**Densities of states near the Fermi level for a set of crystals that contain niobium**

For this report I calculated the densities of states near the Fermi level of 19 crystals that contain niobium, using PBEsol in SIESTA, and the results are gathered in the table below. Before these calculations, the structures were relaxed using a different method, PBE. It should be said that the mean atomic mass is taken from the formula and is not an output of the calculations.

```
crystal	mean atomic mass (u)	DOS within 0.2 eV of the Fermi level (states/eV per atom)
NbSiC2 (P3m1)	36	0.247
Ti2NbSi6 (C222)	40	0.308
TiNbSi4 (Amm2)	42	0.435
NbVN2 (P3m1)	43	0.546
Zr2Nb3N5 (R-3m)	53	0.433
Nb4CN3 (Pmm2)	53	0.392
TaNbAl6 (C2/m)	54	0.141
HfNbO4 (R-3m)	56	0.995
ZrNbSi2 (Pmc2_1)	60	0.475
Nb3N2 (R-3m)	61	0.440
TaNb4N5 (I4/mmm)	62	0.493
TaNb3C4 (R-3m)	63	0.379
Zr2Hf2NbN5 (I4/mmm)	70	0.307
NbSnPb2O6 (Pmm2)	72	0.131
HfTaNb2N4 (P3m1)	75	0.191
Ta2NbCN2 (Amm2)	82	0.231
TiNb3Ru4 (Cmmm)	91	1.038
NbGe2Pb2C (P3m1)	111	0.520
LuHfNbAl (Pmm2)	118	1.288
```

The density of states near the Fermi level ranges from 0.131 states/eV per atom for NbSnPb2O6 up to 1.288 states/eV per atom for LuHfNbAl. I could not find a clear connection between the mean atomic mass and the density of states near the Fermi level in these results. The 4 crystals that contain hafnium have a mean density of states near the Fermi level of 0.695 states/eV per atom, whereas the others have a mean of 0.414 states/eV per atom.